Listing of formation energy and volume per atom for crystals that contain sulfur

We calculate formation energy and volume per atom for 11 crystals that contain sulfur with r2SCAN+D3(BJ), using VASP 6.6.1, and list them below. The mean atomic mass is not a calculated result. It follows from the formula.

| crystal | structure | mean atomic mass (u) | formation energy (eV/atom) | volume per atom (Å³) |
|---|---|---|---|---|
| BiSbS4 | P1 | 76.5 | -0.37 | 23.87 |
| TaW3S8 | Pmm2 | 82.4 | -1.04 | 18.26 |
| MoS3 | P4/ncc | 48.0 | -0.52 | 23.53 |
| Ta3MoSeS7 | P3m1 | 78.5 | -1.16 | 19.42 |
| LiSbS2 | R-3m | 48.2 | -0.82 | 19.80 |
| TaNb3S8 | R3m | 59.7 | -1.27 | 19.42 |
| TaMo3S8 | Pmm2 | 60.4 | -1.10 | 18.19 |
| TiSn2S6 | P-31m | 53.1 | -0.84 | 21.99 |
| NbW3S8 | Imm2 | 75.1 | -1.05 | 18.22 |
| Bi2SeSCl2 | Pmc2_1 | 100.0 | -0.81 | 27.26 |
| TiSnS4 | Cm | 49.1 | -1.00 | 21.39 |

A higher formation energy mostly goes with a larger volume per atom. Not every pair follows the rule. The formation energy of NbW3S8 is higher than that of TaNb3S8, -1.05 eV/atom against -1.27 eV/atom, yet its volume per atom, 18.22 Å³, is smaller than that of TaNb3S8, 19.42 Å³. The crystals LiSbS2 and Bi2SeSCl2 have nearly the same formation energy, -0.82 eV/atom and -0.81 eV/atom, but clearly different volumes per atom, 19.80 Å³ and 27.26 Å³.